Computed heat capacity at 300 K, Poisson's ratio and entropy at 298 K for crystals of space group Pm-3m

Below are calculated values for 12 crystals of space group Pm-3m. The table gives the heat capacity at 300 K, Poisson's ratio and entropy at 298 K, computed with PET-OMAD-S in UPET.

| crystal | isobaric heat capacity at 300 K (J/(K·mol of atoms)) | Poisson's ratio | entropy at 298 K (J/(K·mol of atoms)) |
|---|---|---|---|
| CaPb3Te4 | 25.57 | 0.28 | 52.09 |
| K4ICl3 | 26.53 | 0.28 | 47.56 |
| K8Te3Se | 25.19 | 0.29 | 47.51 |
| Cs3RbF4 | 25.73 | 0.29 | 46.00 |
| Lu3PbC | 23.27 | 0.22 | 39.81 |
| LaY3Se4 | 24.68 | 0.36 | 37.82 |
| CdPb3F8 | 24.89 | 0.37 | 35.28 |
| ScIn3N4 | 21.19 | 0.25 | 22.43 |
| ZrNb3C4 | 18.90 | 0.26 | 18.18 |
| Sc3HfN4 | 18.85 | 0.17 | 15.62 |
| Sc3ZrN4 | 18.84 | 0.17 | 14.93 |
| Sc3TiN4 | 18.55 | 0.19 | 14.25 |

As a tendency, the heat capacity at 300 K is higher in crystals whose Poisson's ratio is higher. CdPb3F8 and K4ICl3 go against this. CdPb3F8 has a higher Poisson's ratio (0.37 against 0.28), yet its heat capacity at 300 K is lower (24.89 J/(K·mol of atoms) against 26.53 J/(K·mol of atoms)).